### Computed values for crystals of the CsCl type: maximum atomic spin moment, maximum zone-centre phonon frequency without LO shift, degree of spin polarisation near the Fermi level and lattice parameter a

For 6 crystals of the CsCl type, the maximum atomic spin moment, maximum zone-centre phonon frequency without LO shift, degree of spin polarisation near the Fermi level and lattice parameter a were calculated with PBEsol, using Quantum ESPRESSO, and are collected in the table below.

| crystal | max. spin moment of an atom (μB) | max. phonon at Γ, no LO shift (cm⁻¹) | degree of spin polarisation (%) | a (Å) |
|---|---|---|---|---|
| AlFe | 0.7 | 360.1 | 73.7 | 2.8451 |
| MnPb | 3.8 | 124.2 | 67.0 | 3.4541 |
| CoPt | 2.0 | 207.9 | 86.8 | 2.9675 |
| CoGe | 0.7 | 182.0 | 47.4 | 2.8772 |
| FeMo | 1.9 | 154.2 | 46.4 | 2.9679 |
| CoRu | 1.4 | 215.7 | 50.6 | 2.8862 |

The largest lattice parameter a belongs to MnPb, at 3.4541 Å. The smallest lattice parameter a belongs to AlFe, at 2.8451 Å. The lattice parameter a mostly follows the maximum atomic spin moment: crystals with a larger maximum atomic spin moment generally show a larger lattice parameter a. Compare CoPt with FeMo: the maximum atomic spin moment is larger for CoPt (2.0 μB) than for FeMo (1.9 μB), while the lattice parameter a of CoPt (2.9675 Å) is smaller than that of FeMo (2.9679 Å). This is an exception to the tendency.